We report here the electron affinity, ionisation energy and minimum direct gap of 12 films with (11-20) faces, each calculated with HSE06@PBE in GPAW. The crystal structures used here had previously been relaxed with PBEsol.

| crystal | crystal structure | film | electron affinity (eV) | ionisation energy (eV) | minimum direct gap (eV) |
|---|---|---|---|---|---|
| Na2Li2TeSe(11-20) | R3m | 7.1 Å | 2.193 | 5.14 | 2.952 |
| MgSiN2(11-20) | P3m1 | 7.7 Å | 2.642 | 5.68 | 3.036 |
| AlB3N4(11-20) | P3m1 | 4.0 Å | 3.120 | 6.13 | 3.071 |
| MgSe(11-20) | wurtzite | 8.4 Å | 3.180 | 6.97 | 3.789 |
| MgCdSeS(11-20) | R3m | 6.2 Å | 3.432 | 6.48 | 3.051 |
| GaAlP2(11-20) | P3m1 | 7.7 Å | 3.648 | 6.15 | 2.594 |
| AlGaSbP(11-20) | – | 8 Å, Sb at the surface | 3.839 | 4.50 | 0.965 |
| GaInP2(11-20) | R3m | 7.9 Å | 3.871 | 5.36 | 1.513 |
| AlGaAsP(11-20) | – | 8 Å, As at the surface | 3.906 | 5.64 | 2.224 |
| AlGaInN3(11-20) | P3m1 | 6.5 Å | 4.070 | 6.25 | 2.256 |
| GaInN2(11-20) | – | 7 Å, Ga at the surface | 4.647 | 6.53 | 1.879 |
| LiNbS3(11-20) | R-3 | 9.2 Å | 4.972 | 6.73 | 1.828 |

- Across the table, electron affinity and minimum direct gap broadly move in opposite directions.
- One departure from this trend involves MgSe(11-20) and Na2Li2TeSe(11-20): although the electron affinity of MgSe(11-20) is larger (3.180 eV versus 2.193 eV), its minimum direct gap, 3.789 eV, is larger than that of Na2Li2TeSe(11-20), 2.952 eV.
- Of the crystals in the table, 3 contain magnesium. Their mean minimum direct gap is 3.292 eV, whereas that of the others is 2.142 eV.
- Of all entries, MgSe(11-20) has the largest minimum direct gap (3.789 eV) and AlGaSbP(11-20) the smallest (0.965 eV).